For 10 point defects in crystals that contain selenium, the density of states near the Fermi level, defect formation energy and outward shift of the neighbours given below were obtained from PBEsol calculations performed in the unnamed plane-wave code.

| crystal | crystal structure | defect | DOS within 0.4 eV of the Fermi level (states/eV per atom) | defect formation energy (eV) | mean outward shift of neighbours (Å) |
|---|---|---|---|---|---|
| Sc8Se | P-62m | Sc vacancy (13-fold site), cell of 26 atoms | 1.3 | 1.7 | 0.00 |
| ZrTaTe2Se2 | P2/m | Te-on-Ta antisite, cell of 24 atoms | 0.4 | 2.6 | 0.14 |
| Ir3Te4Se4 | P-1 | Te-on-Ir antisite (site 1 of 3), cell of 33 atoms | 0.4 | 1.8 | 0.31 |
| TaMo3Se8 | – | Se vacancy (site 2 of 4), sheet, cell of 35 atoms | 0.5 | 2.9 | 0.00 |
| TiSe | Pnma | Se vacancy, cell of 31 atoms | 0.7 | 4.1 | −0.01 |
| In4AgSbSe8 | R3m | Se vacancy (next to 1 Ag and 3 In), cell of 27 atoms | 0.2 | 2.2 | 0.42 |
| CuRh2Se4 | spinel | Cu vacancy, cell of 27 atoms | 0.5 | 0.7 | −0.04 |
| ZrHfTaSe6 | – | Se vacancy (next to 2 Hf and 1 Ta), sheet, cell of 26 atoms | 0.4 | 3.0 | 0.33 |
| TaNb3Se8 | P2/m | Se vacancy (site 2 of 4), cell of 23 atoms | 0.6 | 3.0 | 0.29 |
| Zr4HfSe10 | R-3m | Se vacancy (site 2 of 5), cell of 44 atoms | 0.4 | 0.7 | 0.02 |

The smallest outward shift of the neighbours in the table is that of the Cu vacancy in CuRh2Se4 (−0.04 Å), and the largest outward shift of the neighbours is that of the Se vacancy in In4AgSbSe8 (0.42 Å). The data show a tendency for the density of states near the Fermi level to be lower in crystals whose outward shift of the neighbours is larger. The Sc vacancy in Sc8Se and the Cu vacancy in CuRh2Se4 run counter to this trend. The outward shift of the neighbours is 0.00 Å for the Sc vacancy in Sc8Se and −0.04 Å for the Cu vacancy in CuRh2Se4, whereas the density of states near the Fermi level is 1.3 states/eV per atom and 0.5 states/eV per atom, so that the density of states near the Fermi level of the Sc vacancy in Sc8Se is higher despite its larger outward shift of the neighbours. The Se vacancy in TaNb3Se8 and the Se vacancy in Zr4HfSe10 do not follow the tendency either. The outward shift of the neighbours of the Se vacancy in TaNb3Se8 (0.29 Å) is larger than that of the Se vacancy in Zr4HfSe10 (0.02 Å), and the density of states near the Fermi level of the Se vacancy in TaNb3Se8 (0.6 states/eV per atom) is nevertheless higher than that of the Se vacancy in Zr4HfSe10 (0.4 states/eV per atom). Only neutral defects are treated, and their energies are referenced to the pure elements, with which atoms are exchanged.